**Volume per atom and density across a set of crystals of two elements**

For this exercise we calculated the volume per atom and density of 17 crystals of two elements with rMS-RPBEl, using VASP 6.6.1, and collected the results in the table. Unlike the other values, the mean atomic mass needs no calculation beyond the formula.

| crystal | structure | volume per atom (Å³) | density (g/cm³) | mean atomic mass (u) |
|---|---|---|---|---|
| YSb | CsCl type | 27.44 | 6.4 | 105.33 |
| SnS2 | Pbcn | 22.99 | 4.4 | 60.94 |
| YP | CsCl type | 21.20 | 4.7 | 59.94 |
| NiSe2 | Pnnm | 17.79 | 6.7 | 72.21 |
| NbAu2 | P6/mmm | 16.95 | 15.9 | 162.28 |
| NbMo2 | P4/mmm | 16.26 | 9.7 | 94.94 |
| WMo2 | P4/mmm | 15.67 | 13.3 | 125.25 |
| Cu2Sn | cubic Laves | 15.34 | 8.9 | 81.93 |
| TiSi | Pnma | 14.91 | 4.2 | 37.98 |
| Cu2Ge | antifluorite | 14.83 | 7.5 | 66.57 |
| Nb2N | P-31m | 13.42 | 8.2 | 66.61 |
| IrSi | CsCl type | 13.21 | 13.9 | 110.15 |
| ZrC | rock salt | 13.09 | 6.5 | 51.62 |
| Ti2N | P-31m | 12.36 | 4.9 | 36.58 |
| TaC | rock salt | 11.10 | 14.4 | 96.48 |
| NbN | WC type | 10.86 | 8.2 | 53.46 |
| RuO2 | rutile | 10.62 | 6.9 | 44.36 |

The density ranges from 4.2 g/cm³ for TiSi to 15.9 g/cm³ for NbAu2. In most cases, the crystal with the higher mean atomic mass also has the higher density. The tendency does not hold for YSb and NbN. The mean atomic mass of YSb is higher, 105.33 u against 53.46 u, but its density, 6.4 g/cm³, is lower than that of NbN, 8.2 g/cm³. Compared with NbN, the crystal YSb has heavier atoms but is still less dense. Its atoms take up more room, 27.44 Å³ against 10.86 Å³ per atom. With density equal to mean atomic mass divided by volume per atom, the larger volume explains the difference completely. With a mean atomic mass of 94.94 u and 96.48 u, NbMo2 and TaC are almost alike in this respect. Their density is not: 9.7 g/cm³ against 14.4 g/cm³.